Calculated band gap and mean nearest-neighbour distance for crystals of space group C2

Listed are 10 crystals of space group C2 with their band gap and mean nearest-neighbour distance, as calculated with PBEsol in the unnamed code. The mean atomic mass column follows directly from each formula and was not calculated.

| crystal | band gap (eV) | mean nearest-neighbour distance (Å) | mean atomic mass (u) |
|---|---|---|---|
| SiGe3O8 | 3.74 | 1.70 | 31.2 |
| Ge3Sn3N8 | 0.56 | 1.89 | 49.0 |
| Ga4Cu2P2Se3S | 0.23 | 2.33 | 61.4 |
| Mg3Si2GeP6 | 0.46 | 2.34 | 32.3 |
| Cd2Ge2Sb3P | 0.00 | 2.51 | 95.8 |
| Li2In4Bi2SeS3 | 0.00 | 2.54 | 88.9 |
| Mg2Cd2HgTeSe4 | 0.88 | 2.61 | 91.8 |
| ZrRuSi2Ge2 | 0.00 | 2.63 | 65.6 |
| Cd2Sn2Sb3P | 0.00 | 2.64 | 107.3 |
| Cd2Pb2Sb3P | 0.00 | 2.66 | 129.4 |

Where the mean atomic mass is higher, the band gap is mostly smaller. One exception is Mg2Cd2HgTeSe4 compared with Ga4Cu2P2Se3S: its mean atomic mass is higher (91.8 u against 61.4 u), but its band gap is larger (0.88 eV against 0.23 eV). Averaged over the 3 crystals that contain silicon, the band gap is 1.40 eV. For the rest it is 0.24 eV.